We ran rev-vdW-DF2 calculations in Quantum ESPRESSO 7.5 on 7 films that contain lead and collected their minimum direct gap, electron affinity and ionisation energy in the table below.

```
crystal                           film  minimum direct gap (eV)  electron affinity (eV)  ionisation energy (eV)
GePbTe2(100)   12 Å, Pb at the surface                    0.495                    3.68                     4.1
PbSnS2(110)    12 Å, Pb at the surface                    1.048                    3.33                     4.3
PbS(110)        8 Å, Pb at the surface                    1.369                    3.56                     4.8
ZnPbS2(110)     8 Å, Zn at the surface                    0.812                    5.32                     5.8
Pb2Cl3F(001)     9 Å, F at the surface                    3.876                    2.79                     6.6
Pb2BrCl3(001)   9 Å, Br at the surface                    3.410                    3.68                     6.8
PbCl2(001)      9 Å, Cl at the surface                    3.672                    3.60                     6.9
```

Of all the entries, PbCl2(001) has the highest ionisation energy, at 6.9 eV, and GePbTe2(100) has the lowest, at 4.1 eV. Crystals with a larger minimum direct gap tend to have a higher ionisation energy as well, though this is a tendency and not a strict rule. For PbSnS2(110) and ZnPbS2(110) the rule breaks down. The minimum direct gap is 1.048 eV for PbSnS2(110) and 0.812 eV for ZnPbS2(110), while the ionisation energy is 4.3 eV for PbSnS2(110) and 5.8 eV for ZnPbS2(110), so the ionisation energy of PbSnS2(110) is lower.